### A worked example: Drude plasma energy, degree of spin polarisation near the Fermi level, lattice parameter a and c-axis product of resistivity and mean free path in crystals of space group P4mm that contain platinum

Each row of the table is one of 11 crystals of space group P4mm that contain platinum, and the columns give the Drude plasma energy, degree of spin polarisation near the Fermi level, lattice parameter a and c-axis product of resistivity and mean free path. These values were obtained by calculation with PBE in VASP.

\begin{tabular}{lrrrr}
\hline
crystal & Drude plasma energy (eV) & degree of spin polarisation (\%) & a (Å) & c-axis product of resistivity and mean free path (×10⁻¹⁶ Ω m²) \\
\hline
AlCoNiPt & 4.38 & 46 & 2.7972 & 12.423 \\
Mn2PdPt & 4.59 & 41 & 2.8398 & 9.396 \\
CoNiPdPt & 6.13 & 65 & 2.6948 & 9.806 \\
FeNi2Pt & 5.98 & 63 & 2.6491 & 12.857 \\
Al2CoNi2Pt & 4.29 & 42 & 2.8650 & 17.865 \\
Fe2PdPt & 5.86 & 51 & 2.7220 & 18.602 \\
TiCoCuPt & 3.05 & 23 & 3.1141 & 29.704 \\
CoNiCuPt & 5.59 & 57 & 2.6570 & 10.529 \\
CoNi2Pt & 6.08 & 70 & 2.6351 & 9.270 \\
MnCoNiPt & 4.57 & 4 & 2.9118 & 7.874 \\
AlCoCuPt & 4.43 & 43 & 2.9029 & 20.031 \\
\hline
\end{tabular}

Sort the rows by lattice parameter a and the degree of spin polarisation near the Fermi level mostly drops as you go, so a larger lattice parameter a usually means a lower degree of spin polarisation near the Fermi level. AlCoCuPt and Mn2PdPt run against this tendency. AlCoCuPt has the larger lattice parameter a of the two (2.9029 Å and 2.8398 Å), while its degree of spin polarisation near the Fermi level is higher (43 % and 41 %).